Comparison of band gap, minimum optical phonon frequency and isotopically pure lattice thermal conductivity at 300 K across crystals of space group Imm2 that contain arsenic

For 15 crystals of space group Imm2 that contain arsenic, we calculated the band gap, minimum optical phonon frequency and isotopically pure lattice thermal conductivity at 300 K with PBEsol in the unnamed code, and the results are collected below.

| crystal | band gap (eV) | min. optical phonon at Γ (cm⁻¹) | lattice thermal conductivity at 300 K, single isotopes (W/(m K)) |
|---|---|---|---|
| In5Sb2As3 | 0.000 | 34 | 8.8 |
| Ga2In3As5 | 0.000 | 46 | 13.5 |
| Al5Sb3As2 | 0.892 | 56 | 27.6 |
| In3Sb2As | 0.000 | 39 | 10.2 |
| Al5As4P | 1.298 | 75 | 40.4 |
| In5SbAs4 | 0.000 | 37 | 11.1 |
| Al2Ga3As5 | 0.968 | 64 | 28.5 |
| Ga5Sb2As3 | 0.000 | 48 | 15.9 |
| In5Sb3As2 | 0.000 | 35 | 8.9 |
| GaIn4As2P3 | 0.184 | 44 | 17.5 |
| AlGa2AsP2 | 1.376 | 93 | 36.4 |
| Ga3Sb2As | 0.000 | 54 | 18.9 |
| In5AsP4 | 0.330 | 48 | 33.2 |
| Ga5AsP4 | 1.317 | 72 | 43.5 |
| AlGa2Sb2As | 0.530 | 55 | 22.1 |

The 5 crystals that contain aluminium have a mean band gap of 1.013 eV, compared with 0.183 eV for the rest. A larger band gap tends to go with a higher isotopically pure lattice thermal conductivity at 300 K, although not in every case. Comparing Al5Sb3As2 and In5AsP4 shows an exception. The band gap is larger for Al5Sb3As2 (0.892 eV) than for In5AsP4 (0.330 eV). The isotopically pure lattice thermal conductivity at 300 K, however, is lower for Al5Sb3As2 (27.6 W/(m K)) than for In5AsP4 (33.2 W/(m K)).